Films with (11-20) faces: calculated mean nearest-neighbour distance, density of states near the Fermi level and work function

Covered here: 11 films with (11-20) faces, each with its mean nearest-neighbour distance, density of states near the Fermi level and work function as calculated by LDA in CP2K.

| crystal | crystal structure | film | mean nearest-neighbour distance (Å) | DOS within 0.2 eV of the Fermi level (states/eV per atom) | work function (eV) |
|---|---|---|---|---|---|
| Y(11-20) | hcp | 9.0 Å | 3.374 | 1.86 | 3.231 |
| Zr(11-20) | hcp | 11.1 Å | 3.003 | 1.16 | 3.472 |
| AlCu(11-20) | R-3m | 5.5 Å | 2.445 | 0.44 | 4.199 |
| AlNi(11-20) | R-3m | 5.4 Å | 2.371 | 0.57 | 4.346 |
| TiNiSi4(11-20) | R-3m | 3.6 Å | 2.276 | 0.49 | 4.416 |
| SnC(11-20) | R-3m | 7.1 Å | 1.787 | 0.16 | 4.426 |
| CdSnAs2(11-20) | R-3m | 6.0 Å | 2.660 | 0.74 | 4.641 |
| NiTe(11-20) | NiAs type | 7.9 Å | 2.503 | 0.67 | 4.719 |
| NiCu(11-20) | R-3m | 8.7 Å | 2.381 | 1.09 | 4.849 |
| Ni2AsP(11-20) | P-6m2 | 5.2 Å | 2.223 | 0.67 | 5.057 |
| NiS(11-20) | R3m | 4.7 Å | 2.168 | 0.72 | 5.123 |

In general, a larger mean nearest-neighbour distance goes with a higher density of states near the Fermi level in this table. Consider AlCu(11-20) and NiS(11-20). Although the mean nearest-neighbour distance of AlCu(11-20) is larger (2.445 Å against 2.168 Å), its density of states near the Fermi level is lower: 0.44 states/eV per atom against 0.72 states/eV per atom. At 1.86 states/eV per atom, the density of states near the Fermi level of Y(11-20) is the highest listed. SnC(11-20) sits at the other end with 0.16 states/eV per atom.